The values below are outward shift of the neighbours and defect formation energy of 12 point defects in crystals that contain arsenic, computed with SevenNet-l3i5 as implemented in SevenNet.

| crystal | crystal structure | defect | mean outward shift of neighbours (Å) | defect formation energy (eV) |
|---|---|---|---|---|
| Al2Ga3As5 | R3m | As vacancy (site 3 of 5), cell of 39 atoms | −0.20 | 2.87 |
| CaCo2As2 | I4/mmm | As vacancy, cell of 24 atoms | 0.00 | 2.47 |
| In3As2P | P3m1 | P vacancy, cell of 23 atoms | −0.38 | 1.92 |
| AlGaAsP | Pmm2 | As-on-Al antisite (site 3 of 3), cell of 24 atoms | 0.07 | 1.80 |
| LiCoAs | P4/nmm | As-on-Co antisite, cell of 24 atoms | 0.10 | 1.37 |
| Al3In2Sb4As | R3m | Sb-on-Al antisite (site 2 of 3), cell of 30 atoms | 0.20 | 1.36 |
| In2AsP | P-4m2 | As-on-In antisite, cell of 32 atoms | −0.12 | 1.29 |
| Al3Ga5As8 | P3m1 | As-on-Ga antisite (site 2 of 5), cell of 48 atoms | 0.05 | 1.09 |
| ZnSnAsP | Cc | P-on-Sn antisite, cell of 32 atoms | −0.22 | 0.86 |
| AlGa4As4P | R3m | P-on-As antisite (site 4 of 4), cell of 30 atoms | −0.08 | −0.14 |
| GaIn2As2P | P-4m2 | Ga-on-In antisite (next to 2 As and 2 P), cell of 24 atoms | −0.13 | −0.20 |
| AlGa6SbAs6 | Cm | Al-on-Ga antisite (site 1 of 6), cell of 28 atoms | 0.00 | −0.24 |

Sorting by defect formation energy gives no clear order in outward shift of the neighbours. The outward shift of the neighbours ranges from −0.38 Å for the P vacancy in In3As2P to 0.20 Å for the Sb-on-Al antisite in Al3In2Sb4As. The mean outward shift of the neighbours is −0.14 Å among the 6 crystals that contain phosphorus and 0.03 Å among the others.

The defects are neutral, and their energies refer to atoms exchanged with the pure elements.